### Longitudinal speed of sound and Debye temperature across crystals that contain nitrogen

This entry covers 10 crystals that contain nitrogen. Their longitudinal speed of sound and Debye temperature come from SevenNet-l3i5 calculations run in SevenNet.

```
crystal	structure	longitudinal speed of sound (km/s)	elastic Debye temperature (K)
Sn3N4	I-43d	4.9	356.4
Zr2Hf3N5	Immm	6.2	483.3
VWN2	Pmm2	6.6	464.3
Zr2HfVN4	Pmm2	6.8	523.5
Zr3HfNbN5	Imm2	6.9	525.7
Sc2AlGaN4	Pm	7.5	526.1
MoN	WC type	7.5	531.8
VN	rock salt	7.9	421.0
Sc4GaN5	I4/mmm	8.8	761.7
Al4CSN2	I-42m	9.2	697.6
```

The longitudinal speed of sound mostly rises along with the Debye temperature. Zr2HfVN4 and VN go against this: Zr2HfVN4 has a Debye temperature of 523.5 K and VN one of 421.0 K, but the longitudinal speed of sound is 6.8 km/s for Zr2HfVN4 and 7.9 km/s for VN, so that of Zr2HfVN4 is lower. The Debye temperature ranges from 356.4 K for Sn3N4 up to 761.7 K for Sc4GaN5.